**Results for silicon vacancies: maximum atomic spin moment and defect formation energy**

Below are 8 silicon vacancies with their maximum atomic spin moment and defect formation energy. All values were calculated with PBE using ABINIT.

| crystal | crystal structure | defect | max. spin moment of an atom (μB) | defect formation energy (eV) |
|---|---|---|---|---|
| SiC | P6_3mc | Si vacancy (site 1 of 2), +1.2% biaxial strain in the (0001) plane, cell of 31 atoms | 0.000 | 6.8 |
| Si5SnC6 | P31m | Si vacancy (site 1 of 2), cell of 35 atoms | 0.511 | 7.8 |
| Si3N4 | I-43d | Si vacancy, cell of 27 atoms | 0.578 | 7.8 |
| Si2GeN4 | Pm | Si vacancy (site 1 of 4), cell of 27 atoms | 0.800 | 11.1 |
| SnSiO4 | I4_1/amd | Si vacancy, cell of 35 atoms | 0.820 | 14.0 |
| Zn2SiO4 | I-42d | Si vacancy, cell of 27 atoms | 0.615 | 14.2 |
| ZrHfSi2O8 | I-4m2 | Si vacancy (site 2 of 2), cell of 35 atoms | 0.817 | 14.7 |
| SiO2 | P3_121 | Si vacancy, cell of 26 atoms | 0.737 | 16.0 |

On the whole, a higher defect formation energy goes along with a larger maximum atomic spin moment in this table. Compare the Si vacancy in SiO2 with the Si vacancy in SnSiO4. Although the defect formation energy of the Si vacancy in SiO2 is higher (16.0 eV against 14.0 eV), its maximum atomic spin moment is smaller, at 0.737 μB against 0.820 μB.

The highest defect formation energy in the table belongs to the Si vacancy in SiO2, at 16.0 eV, and the lowest defect formation energy belongs to the Si vacancy in SiC, at 6.8 eV. The mean defect formation energy is 14.7 eV across the 4 crystals that contain oxygen, compared with 8.4 eV across the others.

Defects are treated as neutral here, and the energies are for atoms exchanged with the pure elements.